# Calculated mean nearest-neighbour distance and formation energy for crystals that contain silicon

Using VASP with r2SCAN, mean nearest-neighbour distance and formation energy were calculated for 10 crystals that contain silicon. The table gives the results.

```
crystal            mean nearest-neighbour distance (Å)  formation energy (eV/atom)
CdCu2SiTe4 (Aem2)                                2.595                       -0.21
ZrTi2TaSi8 (Pmm2)                                2.517                       -0.49
Si8Ge3Sn (C2)                                    2.399                        0.06
Si7Sn (R-3m)                                     2.389                        0.09
V2SiP2S2 (P-6m2)                                 2.331                       -0.38
CoIrSi2 (Pmn2_1)                                 2.315                       -0.56
HfSi2GeSe8 (P3m1)                                2.276                       -0.11
Ta5V2SiC6 (R3m)                                  2.197                       -0.60
Hf2SiSnO8 (Immm)                                 1.912                       -3.05
SnSiO4 (Cmmm)                                    1.833                       -2.27
```

Of all entries, Si7Sn has the highest formation energy (0.09 eV/atom) and Hf2SiSnO8 the lowest (-3.05 eV/atom). Broadly, where the mean nearest-neighbour distance is larger, the formation energy is higher too. Compare CdCu2SiTe4 with Si7Sn. The mean nearest-neighbour distance of CdCu2SiTe4 is 2.595 Å, that of Si7Sn 2.389 Å, and yet the formation energy of CdCu2SiTe4 (-0.21 eV/atom) is lower than that of Si7Sn (0.09 eV/atom). The 4 crystals that contain tin have a mean formation energy of -1.29 eV/atom. The others average -0.39 eV/atom.